The 8 crystals of space group P3m1 that contain carbon in the following table were each treated with PBE in the unnamed plane-wave code, and the table shows the calculated elastic constant C11 and Debye temperature.

\begin{tabular}{lrr}
\hline
crystal & C11 (GPa) & elastic Debye temperature (K) \\
\hline
MoSiC2 & 359.63 & 643.8 \\
In2CO & 152.24 & 301.5 \\
SiC7 & 789.83 & 1703.6 \\
Si5C & 162.64 & 642.4 \\
Nb2WCN2 & 589.09 & 684.0 \\
NbMo3C2N2 & 576.08 & 763.0 \\
NbSiC2 & 338.57 & 565.1 \\
WSi3C4 & 447.19 & 735.8 \\
\hline
\end{tabular}

If the crystals are compared in pairs, the one with the higher Debye temperature usually also has the higher elastic constant C11. The trend does not hold everywhere. Compare Si5C and NbSiC2, with a Debye temperature of 642.4 K and 565.1 K respectively. Although Si5C has the higher Debye temperature, its elastic constant C11 of 162.64 GPa is lower than the 338.57 GPa found for NbSiC2.